The table lists distance to the site's neighbours, substitution energy and change in volume per atom for 13 nitrogen-doped crystals. All values were calculated at the r2SCAN level with VASP 6.6.1.

```
crystal  crystal structure                     defect  mean distance to neighbours (Å)  substitution energy (eV)  change in volume (%)
CsO                   Immm  N-doped, cell of 32 atoms                           1.3738                     2.819                  0.77
Al2SiO5               Pnma  N-doped, cell of 32 atoms                           1.7079                     5.162                  1.08
Al6O                  R-3m  N-doped, cell of 28 atoms                           1.7844                     3.473                  0.50
ReO3             ReO3 type  N-doped, cell of 32 atoms                           1.8382                     2.871                  0.12
RuO2              P4_2/mnm  N-doped, cell of 24 atoms                           1.8914                     2.559                  0.34
NbSiC2                P3m1  N-doped, cell of 36 atoms                           1.9690                    -1.287                 -0.51
HfO2              P4_2/nmc  N-doped, cell of 24 atoms                           2.0762                     5.696                  0.83
Si2GeC                P3m1  N-doped, cell of 32 atoms                           2.0930                     0.026                  0.56
Ti2GaC            P6_3/mmc  N-doped, cell of 32 atoms                           2.0955                    -2.093                 -0.67
Mg5ZnO6               C2/m  N-doped, cell of 24 atoms                           2.1173                     5.541                  0.77
Ta2NbC3              P-3m1  N-doped, cell of 24 atoms                           2.2844                    -0.980                 -0.26
Zr3NbC4               R-3m  N-doped, cell of 32 atoms                           2.3424                    -2.245                 -0.46
Ca3PbO               Pm-3m  N-doped, cell of 35 atoms                           2.3890                     3.766                  0.47
```

The largest change in volume per atom in the table belongs to N-doped Al2SiO5, at 1.08 %. The smallest belongs to N-doped Ti2GaC, at -0.67 %. In this table, substitution energy and change in volume per atom tend to rise together. The tendency does not hold for N-doped ReO3 compared with N-doped Si2GeC. N-doped ReO3 has the higher substitution energy, 2.871 eV against 0.026 eV. Its change in volume per atom of 0.12 % is still smaller than the 0.56 % of N-doped Si2GeC. Likewise, N-doped Ca3PbO and N-doped CsO do not follow the tendency. The substitution energy is higher for N-doped Ca3PbO (3.766 eV) than for N-doped CsO (2.819 eV). The change in volume per atom of N-doped Ca3PbO is nonetheless smaller (0.47 % vs. 0.77 %). The mean change in volume per atom is -0.41 % for the 3 crystals that contain niobium. It is 0.48 % for all other entries.